Computed density, elastic constant C44 and bulk modulus for a set of crystals that contain aluminium

The table below gives the density, elastic constant C44 and bulk modulus of 9 crystals that contain aluminium, as calculated with MACE-MPA-0 in MACE.

| crystal | density (g/cm³) | C44 (GPa) | bulk modulus (GPa) |
|---|---|---|---|
| Al3Ni2Au3 (P4mm) | 10.91 | 54.83 | 129 |
| Ti2NbAl3 (P-3m1) | 4.53 | 27.36 | 123 |
| Al3Cu4 (R-3m) | 5.78 | 37.81 | 104 |
| Al3AsP2 (P3m1) | 2.80 | 36.33 | 93 |
| LuScAlInO6 (R3) | 6.47 | 78.39 | 168 |
| Al4As2PN (R3m) | 3.26 | 30.92 | 86 |
| SrAl2SnO6 (P-3m1) | 4.79 | 89.06 | 147 |
| MgZrAl2O6 (P4/mmm) | 4.53 | 113.46 | 192 |
| AlInAs2 (R3m) | 4.61 | 21.47 | 62 |

In general, a higher elastic constant C44 is accompanied by a higher bulk modulus, though the relation is not strict. The tendency does not hold for Al3AsP2 and Ti2NbAl3. With an elastic constant C44 of 36.33 GPa, Al3AsP2 lies above Ti2NbAl3 at 27.36 GPa, yet the bulk modulus of Al3AsP2 is lower, with 93 GPa against 123 GPa.